**Results for carbon vacancies in crystals that contain carbon: calculated maximum shift of a host atom, outward shift of the neighbours and density of states near the Fermi level**

This table reports calculated maximum shift of a host atom, outward shift of the neighbours and density of states near the Fermi level for 14 carbon vacancies in crystals that contain carbon. All values come from PBE calculations performed in the unnamed code.

| crystal | crystal structure | defect | max. shift of a host atom (Å) | mean outward shift of neighbours (Å) | DOS within 0.4 eV of the Fermi level (states/eV per atom) |
|---|---|---|---|---|---|
| MoC | WC type | C vacancy, cell of 35 atoms | 0.031 | 0.019 | 0.28 |
| Ta6C2N | P312 | C vacancy (site 2 of 2), cell of 26 atoms | 0.034 | 0.010 | 0.38 |
| HfWCN | P3m1 | C vacancy, cell of 35 atoms | 0.036 | 0.028 | 0.40 |
| Ta7NbC8 | C2/m | C vacancy (site 1 of 4), cell of 31 atoms | 0.062 | 0.053 | 0.34 |
| HfNb2VC4 | R3m | C vacancy (next to 3 Hf and 3 Nb), cell of 31 atoms | 0.070 | 0.058 | 0.41 |
| Ti3WC4 | R-3m | C vacancy (next to 3 Ti and 3 W), cell of 31 atoms | 0.071 | 0.062 | 0.28 |
| TaNb3C3 | R3m | C vacancy (site 1 of 3), +1.5% biaxial strain in the (0001) plane, cell of 27 atoms | 0.080 | 0.038 | 0.48 |
| TiNb3C2N2 | P-6m2 | C vacancy, cell of 31 atoms | 0.084 | 0.034 | 0.47 |
| ZrTi2C3 | P-3m1 | C vacancy (next to 3 Ti and 3 Zr), cell of 23 atoms | 0.097 | 0.071 | 0.25 |
| Zr2NbMoC4 | C2/m | C vacancy (next to 2 Mo, 1 Nb and 3 Zr), cell of 31 atoms | 0.189 | 0.122 | 0.35 |
| Si2C | P3m1 | C vacancy (site 2 of 2), cell of 23 atoms | 0.208 | -0.099 | 0.30 |
| ZrHfAl4C5 | R3m | C vacancy (site 4 of 5), cell of 32 atoms | 0.457 | 0.096 | 0.08 |
| Si5Ge3SnC3 | Cm | C vacancy (next to 3 Si), cell of 23 atoms | 0.778 | 0.543 | 0.17 |
| GeC | Imm2 | C vacancy (site 1 of 3), cell of 29 atoms | 1.646 | 0.213 | 0.26 |

On the whole, a larger outward shift of the neighbours is accompanied by a larger maximum shift of a host atom. The C vacancy in Ta7NbC8 and the C vacancy in Si2C go against this tendency. The C vacancy in Ta7NbC8 has the larger outward shift of the neighbours of the two (0.053 Å against -0.099 Å). Yet its maximum shift of a host atom is smaller: 0.062 Å against 0.208 Å. A further exception concerns the C vacancy in HfNb2VC4 and the C vacancy in TiNb3C2N2: the C vacancy in HfNb2VC4 has the larger outward shift of the neighbours (0.058 Å against 0.034 Å), yet its maximum shift of a host atom is smaller than that of the C vacancy in TiNb3C2N2 (0.070 Å against 0.084 Å). Of all entries, the C vacancy in GeC has the largest maximum shift of a host atom and the C vacancy in MoC the smallest maximum shift of a host atom, at 1.646 Å and 0.031 Å respectively.